This table holds calculated formation energy, volume per atom, shear modulus and longitudinal speed of sound for 7 crystals that contain tantalum. The calculations were done in SIESTA 5.4.2 at the WC level.

| crystal | structure | formation energy (eV/atom) | volume per atom (Å³) | shear modulus (GPa) | longitudinal speed of sound (km/s) |
|---|---|---|---|---|---|
| Ta2Al3Co | R-3m | −0.4007 | 14.50 | 119.12 | 6.00 |
| TaFeSb | half-Heusler | −0.2632 | 17.23 | 97.98 | 5.32 |
| TaNbAl2O8 | Cm | −2.9730 | 11.86 | 78.67 | 7.39 |
| K2TaBiO6 | Fm-3m | −1.9601 | 13.81 | 97.42 | 6.20 |
| TaFe3 | Fm-3m | −0.1131 | 12.47 | 86.68 | 5.48 |
| TaNb | CsCl type | 0.0016 | 17.73 | 49.77 | 4.55 |
| TaNbP2O10 | P4mm | −2.5430 | 11.89 | 70.05 | 6.93 |

- If one sorts the crystals by formation energy, the longitudinal speed of sound mostly moves the other way: a higher formation energy tends to come with a lower longitudinal speed of sound.
- The tendency does not hold for TaFe3 and TaFeSb. With −0.1131 eV/atom against −0.2632 eV/atom, TaFe3 has the higher formation energy, but with 5.48 km/s against 5.32 km/s, its longitudinal speed of sound is higher.
- The mean longitudinal speed of sound is 6.84 km/s for the 3 crystals that contain oxygen and 5.34 km/s for all others.